## Computed volume per atom and elastic constant C12 for crystals that contain boron

The table below lists the calculated volume per atom and elastic constant C12 of 6 crystals that contain boron. All values were obtained with PBE in CP2K 2026.2.

| crystal | structure | volume per atom (Å³) | C12 (GPa) |
|---|---|---|---|
| AlB2As3 | I-4m2 | 16.970 | 23 |
| Sc3PbB | Pm-3m | 20.540 | 26 |
| GaBP2 | P3m1 | 16.116 | 48 |
| BP | wurtzite | 11.768 | 55 |
| AlB3P4 | P-43m | 13.961 | 73 |
| GaB2PN2 | P3m1 | 9.978 | 164 |

In general, the elastic constant C12 is lower where the volume per atom is larger, although the trend is not strict. An exception is Sc3PbB: its volume per atom is larger than that of AlB2As3 (20.540 Å³ against 16.970 Å³), yet its elastic constant C12 is higher (26 GPa against 23 GPa). The volume per atom ranges from 9.978 Å³ for GaB2PN2 up to 20.540 Å³ for Sc3PbB.